# Results for crystals of space group P4/mmm that contain oxygen: lattice parameter a, Fermi velocity and maximum atomic spin moment

Below are lattice parameter a, Fermi velocity and maximum atomic spin moment for 7 crystals of space group P4/mmm that contain oxygen, as obtained from calculations with PBEsol in Quantum ESPRESSO 7.5.

| crystal | a (Å) | mean Fermi velocity (×10⁵ m/s) | max. spin moment of an atom (μB) |
|---|---|---|---|
| CaFeO2 | 3.788 | 3.787 | 2.49 |
| CaCoO2 | 3.750 | 2.971 | 1.65 |
| Ni2SeO | 3.260 | 4.578 | 0.00 |
| MnNiO2 | 3.008 | 3.405 | 3.61 |
| FeNiO2 | 2.983 | 2.059 | 3.54 |
| CoNiO2 | 2.894 | 1.805 | 2.24 |
| LiCoO2 | 2.888 | 2.911 | 1.78 |

Where the lattice parameter a is larger, the Fermi velocity is usually higher too. The tendency does not hold for CaFeO2 compared with Ni2SeO. With lattice parameter a values of 3.788 Å and 3.260 Å, their Fermi velocities are 3.787 ×10⁵ m/s and 4.578 ×10⁵ m/s, so the Fermi velocity of CaFeO2 is lower.

The highest Fermi velocity in the table belongs to Ni2SeO (4.578 ×10⁵ m/s), the lowest to CoNiO2 (1.805 ×10⁵ m/s). With almost equal lattice parameter a values, 3.008 Å for MnNiO2 and 2.983 Å for FeNiO2, the two differ clearly in Fermi velocity: 3.405 ×10⁵ m/s against 2.059 ×10⁵ m/s. The 3 crystals that contain cobalt have a mean Fermi velocity of 2.562 ×10⁵ m/s. For the others the mean is 3.457 ×10⁵ m/s.